## Sheets that contain iodine: ionisation energy, electron affinity and band gap

The table lists 6 sheets that contain iodine together with their ionisation energy, electron affinity and band gap, calculated with PBE+D3 in Quantum ESPRESSO 7.5. All calculations use structures relaxed beforehand with PBE+D3(BJ).

| crystal | form | ionisation energy (eV) | electron affinity (eV) | band gap (eV) |
|---|---|---|---|---|
| CdGeI4 | 3 layers | 5.82 | 3.97 | 1.9 |
| MgPb3I8 | 2 layers | 6.10 | 3.57 | 2.5 |
| BiSbI6 | single layer | 6.20 | 3.89 | 2.3 |
| CdI2 | 3 layers | 6.23 | 3.95 | 2.3 |
| BiI3 | 2 layers | 6.38 | 3.93 | 2.5 |
| LaIO | 2 layers | 6.46 | 3.12 | 3.3 |

A larger electron affinity goes, as a rule, with a smaller band gap. An exception is BiI3 compared with BiSbI6. Although BiI3 has the larger electron affinity, 3.93 eV against 3.89 eV, its band gap of 2.5 eV is larger than the 2.3 eV of BiSbI6. Of all crystals listed, CdGeI4 has the largest electron affinity (3.97 eV) and LaIO the smallest (3.12 eV).